In this experiment 15 crystals of two elements were calculated with PBEsol+D3(BJ) in VASP, and their density and volume per atom are set out below. The mean atomic mass is fixed by the composition and is not an outcome of the calculations.

```
crystal    structure  mean atomic mass (u)  density (g/cm³)  volume per atom (Å³)
PdPt            R-3m                150.75             17.5                 14.28
FeNi          P4/mmm                 57.27              9.1                 10.43
PbS             Cmcm                119.63              8.3                 23.86
CrTe2          P-3m1                102.40              7.1                 24.01
Li3Au          Fm-3m                 54.45              6.5                 13.84
FeO        rock salt                 35.92              6.3                  9.45
CaNi2    cubic Laves                 52.49              6.2                 14.10
CoO         wurtzite                 37.47              6.1                 10.15
LaH3           Fm-3m                 35.48              5.9                 10.06
ZnO         wurtzite                 40.69              5.8                 11.64
Rb3Tl          Fm-3m                115.20              3.9                 48.94
CaO        rock salt                 28.04              3.5                 13.23
Al2O3          P-6m2                 20.39              3.4                 10.08
SiC           P6_3mc                 20.05              3.3                 10.17
CO2            I-42d                 14.67              3.2                  7.53
```

The mean atomic mass and the density broadly go together: crystals whose mean atomic mass is higher mostly have a higher density. The tendency fails for Rb3Tl relative to FeO: the mean atomic mass is higher for Rb3Tl (115.20 u, as against 35.92 u), whereas the density is lower (3.9 g/cm³, as against 6.3 g/cm³). Although its atoms are heavier, Rb3Tl is the less dense of the two because they take up more room, with a volume per atom of 48.94 Å³ against 9.45 Å³ for FeO. PdPt shows the highest density in the table (17.5 g/cm³), CO2 the lowest (3.2 g/cm³).